**Band gaps across crystals that contain selenium**

PBEsol0 calculations in VASP gave the band gaps listed here for 15 crystals that contain selenium. Relaxation of the structures was done earlier with r2SCAN, not with the method used here. The mean atomic mass column is derived from the formula, not computed.

```
crystal,structure,band gap (eV),mean atomic mass (u)
Hg5TeSe4,I-4m2,0.424,145
CdHgTeSe,R3m,0.639,130
Ge3TeSe2,C2/c,0.963,84
SnPb2Te2Se,Imm2,1.097,145
MgHgTeSe,R3m,1.274,108
Pb3TeSe2,C2/c,1.450,151
InAgSe2,I-42d,1.471,95
ScTlSe2,R-3m,1.621,102
GaInAg2Se4,I-4,1.723,90
Mg2TeSe,P4/mmm,2.027,64
Zn2Cd4Se3S3,P3m1,2.314,76
Mg2Cd4Se3S3,P3m1,2.644,69
AlCuSe2,I-42d,2.870,62
Zn4Se3S,P-43m,3.141,66
MnSeO4,Cmcm,3.439,33
```

MnSeO4 has the largest band gap in the table, 3.439 eV, and Hg5TeSe4 the smallest band gap, 0.424 eV. A higher mean atomic mass tends to go with a smaller band gap. Compare Pb3TeSe2 and CdHgTeSe: the mean atomic mass of Pb3TeSe2 is higher (151 u against 130 u), but its band gap is larger (1.450 eV against 0.639 eV).